**Computed band gaps of selected crystals that contain silicon**

This table holds calculated band gaps for 9 crystals that contain silicon. The calculations were done in GPAW at the PBE0@PBE level. The crystal structures had been relaxed with PBE before these calculations. One column, the mean atomic mass, comes from the formula rather than from the calculations.

| crystal | structure | band gap (eV) | mean atomic mass (u) |
|---|---|---|---|
| Zr3Si3N8 | C2 | 3.6 | 34 |
| SiGeSnO6 | P2 | 5.3 | 35 |
| Na2AlInSi4O12 | C2 | 6.8 | 25 |
| ZrSi2N4 | Pm | 4.2 | 29 |
| GeSiO3 | cubic perovskite | 4.3 | 30 |
| NaSi | I4_1/acd | 2.0 | 26 |
| Si5PbC6 | P3m1 | 1.6 | 35 |
| ZrSi3O8 | Fmm2 | 7.3 | 25 |
| SiO2 | P6_322 | 8.0 | 20 |

On the whole, a larger band gap goes together with a lower mean atomic mass in this table. Compare SiGeSnO6 with NaSi. The band gap of SiGeSnO6 is larger (5.3 eV against 2.0 eV), while its mean atomic mass is higher (35 u against 26 u), contrary to the tendency. The band gap ranges from 1.6 eV for Si5PbC6 to 8.0 eV for SiO2.